Using VASP and the PBE+D3(BJ) method, we computed the change in volume per atom and distance to the site's neighbours for 14 point defects in crystals that contain tellurium, and the table gathers them in one place.

```
crystal      crystal structure                      defect  change in volume (%)  mean distance to neighbours (Å)
Mo2TeSe2S                 P3m1  As-doped, cell of 36 atoms                 −1.12                            2.576
Mo4Te3Se2S3               P3m1  Sb-doped, cell of 36 atoms                 −0.50                            2.769
BiSbTe2Se                  R3m   P-doped, cell of 35 atoms                 −1.21                            2.911
Pt3Te2Se3S                P3m1  Bi-doped, cell of 36 atoms                  1.62                            2.736
MoTeSe                   P-6m2   W-doped, cell of 24 atoms                  0.07                            2.706
Bi2TeSe                   P3m1                    16.7% Sn                 −1.39                            3.146
Mo4Te4Se3S                P3m1  Sb-doped, cell of 36 atoms                 −0.81                            2.772
Te                      P3_121                     3.7% Sb                  1.49                            2.908
Pt5Te4Se5S                  Cm                      10% Sb                  3.02                            2.876
Pt3Te2Se4                 P3m1  Hf-doped, cell of 36 atoms                  2.34                            2.765
TiMoTe2S2                P-6m2   P-doped, cell of 24 atoms                 −1.66                            2.380
Sb4Te3Se3                   Pm                    8.33% Cl                  1.22                            2.945
HfPtTeSe3                 P3m1  Ti-doped, cell of 24 atoms                 −2.11                            2.619
Hf4TeSe6S                   Pm  Br-doped, cell of 24 atoms                  0.09                            2.784
```

Among these crystals, no consistent link between the change in volume per atom and the distance to the site's neighbours stands out. No crystal here exceeds Pt5Te4Se5S with 10% Sb in change in volume per atom, which reaches 3.02 %, and none falls below Ti-doped HfPtTeSe3, at −2.11 %. The 4 crystals that contain platinum have a mean change in volume per atom of 1.22 %, while the rest average −0.38 %.